Calculated mean nearest-neighbour distance and Fermi velocity of crystals of the Cu3Au type

Below are the mean nearest-neighbour distance and Fermi velocity of 10 crystals of the Cu3Au type. All values come from LDA calculations run in VASP 6.6.1.

| crystal | mean nearest-neighbour distance (Å) | mean Fermi velocity (×10⁵ m/s) |
|---|---|---|
| Ni3Pt | 2.5220 | 2.41 |
| Ni3Au | 2.5504 | 2.17 |
| VRh3 | 2.6380 | 4.94 |
| TiRh3 | 2.6681 | 4.33 |
| V3Au | 2.6817 | 2.73 |
| InPd3 | 2.7844 | 3.65 |
| LiAl3 | 2.8079 | 11.54 |
| ScGa3 | 2.8278 | 6.89 |
| ScAl3 | 2.8546 | 7.36 |
| ScIn3 | 3.1119 | 5.81 |

At 3.1119 Å, the mean nearest-neighbour distance of ScIn3 is the largest in the table. The smallest is that of Ni3Pt, at 2.5220 Å. A higher Fermi velocity is, as a rule, accompanied by a larger mean nearest-neighbour distance. The tendency does not hold for LiAl3 and ScIn3. Although the Fermi velocity of LiAl3, 11.54 ×10⁵ m/s, is higher than that of ScIn3, 5.81 ×10⁵ m/s, its mean nearest-neighbour distance of 2.8079 Å is smaller than the 3.1119 Å of ScIn3.